# Films that contain silicon: mean nearest-neighbour distance, band gap, surface energy and ionisation energy

In this exercise we work with 8 films that contain silicon, whose mean nearest-neighbour distance, band gap, surface energy and ionisation energy were computed at the r2SCAN level in the unnamed code.

| crystal | crystal structure | film | mean nearest-neighbour distance (Å) | band gap (eV) | surface energy (J/m²) | ionisation energy (eV) |
|---|---|---|---|---|---|---|
| Cu2SiS3(100) | Cmc2_1 | 10.8 Å | 2.1581 | 1.85 | 0.3 | 5.269 |
| MgSiN2(11-20) | P3m1 | 9.3 Å | 1.7600 | 2.16 | 1.0 | 4.820 |
| ZnSiO3(11-20) | R-3 | 4.8 Å | 1.7581 | 3.42 | 1.3 | 7.175 |
| SiO2(100) | rutile | 8.5 Å | 1.7260 | 5.62 | 1.3 | 9.066 |
| SnSiO4(110) | C222_1 | 5.1 Å | 1.6964 | 3.40 | 0.5 | 8.611 |
| LiSiNO(100) | Pca2_1 | 13.1 Å | 1.6940 | 4.18 | 1.8 | 6.176 |
| SiGeO4(110) | C222_1 | 15.0 Å | 1.6361 | 5.03 | 1.1 | 8.605 |
| Si2N2O(010) | Cmc2_1 | 5.5 Å | 1.6261 | 3.17 | 2.3 | 6.559 |

Next, set band gap against ionisation energy. On the whole, the crystals with a larger band gap are those with a higher ionisation energy. Against the tendency, LiSiNO(100) combines a larger band gap than SnSiO4(110) (4.18 eV against 3.40 eV) with an ionisation energy that is lower (6.176 eV against 8.611 eV). Reading down the column, SiO2(100) has the largest band gap, 5.62 eV, and Cu2SiS3(100) the smallest, 1.85 eV.